### Crystals that contain cadmium: band gaps

We calculate the band gaps of 11 crystals that contain cadmium. We use r2SCAN+rVV10 and run the calculations in VASP. The table below shows the results. The crystal structures come from an earlier relaxation with PBEsol. Mean atomic mass is a property of the formula. It is not an output of the calculations.

| crystal | structure | mean atomic mass (u) | band gap (eV) |
|---|---|---|---|
| CdSnP2 | R3m | 73 | 0.000 |
| Cd2SnTeSe2 | Imm2 | 105 | 0.000 |
| Cd3Ag3Sn2 | Pmm2 | 112 | 0.000 |
| CdHgTeS | R3m | 118 | 0.000 |
| Cd2TeS | P3m1 | 96 | 0.420 |
| Cd2TeSe | R3m | 108 | 0.641 |
| Cd3TeSeS | Cc | 96 | 0.965 |
| ZnCdH2F2 | Cmmm | 36 | 1.364 |
| MgCdTe2 | I-42d | 98 | 2.128 |
| MgCdS2 | I-42d | 50 | 2.711 |
| Mg5CdS6 | P31m | 36 | 3.587 |

The band gap and the mean atomic mass tend to move in opposite directions. A larger band gap usually goes with a lower mean atomic mass. An exception is Cd2TeSe against CdSnP2: Cd2TeSe has the larger band gap of the two (0.641 eV against 0.000 eV), yet its mean atomic mass of 108 u is higher than that of CdSnP2 (73 u). The mean band gap is 2.809 eV for the 3 crystals that contain magnesium and 0.424 eV for all others. We cannot tell from these calculations whether all the crystals can be made. Some of them are so far only on paper.